## Films with (11-20) faces: density of states near the Fermi level, net spin moment per atom and work function

Listed below are the density of states near the Fermi level, net spin moment per atom and work function of 6 films with (11-20) faces. All values were obtained from calculations with PBEsol in GPAW 26.7.0. Relaxation of the crystal structures had been carried out with PBE in advance.

```
crystal         crystal structure                    film  DOS within 0.2 eV of the Fermi level (states/eV per atom)  net moment per atom (μB)  work function (eV)
CoRh(11-20)               WC type                   5.3 Å                                                      1.363                      1.48                 4.6
CoPt(11-20)                  R-3m                   5.4 Å                                                      1.312                      1.17                 5.0
AlCo(11-20)                  R-3m                   4.1 Å                                                      1.303                      0.49                 4.2
CoCu(11-20)               WC type                   5.0 Å                                                      1.127                      0.90                 3.9
FeCo(11-20)               WC type                   8.7 Å                                                      0.959                      2.25                 4.2
Ta5V2N7(11-20)                  –  10 Å, V at the surface                                                      0.292                      0.22                 4.1
```

Crystals with a larger work function mostly have a higher density of states near the Fermi level as well. This does not hold for CoPt(11-20) and CoRh(11-20). The work function of CoPt(11-20) is larger (5.0 eV against 4.6 eV), but its density of states near the Fermi level is lower (1.312 states/eV per atom against 1.363 states/eV per atom). The highest density of states near the Fermi level in the table is found for CoRh(11-20) (1.363 states/eV per atom), the lowest for Ta5V2N7(11-20) (0.292 states/eV per atom).